The table lists the band gap and net spin moment per atom of 10 crystals of four elements. All values were calculated with r2SCANh in VASP 6.6.1. All structures had already been relaxed with PBEsol. This is a different method from the one used for the values.

| crystal | structure | band gap (eV) | net moment per atom (μB) |
|---|---|---|---|
| TiMn2MoO7 | Cm | 1.4 | 0.91 |
| Mn2MoGeO7 | Cm | 1.5 | 0.91 |
| LaGdAs2O8 | I-4m2 | 5.4 | 0.58 |
| Ti2CdNiO6 | R3 | 3.9 | 0.20 |
| Li4TaCo3O8 | R-3m | 0.4 | 0.62 |
| BaMnAsF | P4/nmm | 1.8 | 0.00 |
| NaLiMn2Cl6 | R3 | 4.7 | 1.00 |
| NdYTa2O8 | P2 | 4.3 | 0.25 |
| Ti2ZnNiO6 | R3 | 3.8 | 0.20 |
| LaGdP2O8 | I-4m2 | 6.7 | 0.58 |

The band gap does not follow the net spin moment per atom in any clear way here. The mean net spin moment per atom is 0.71 μB for the 4 crystals that contain manganese. It is 0.40 μB for all other crystals.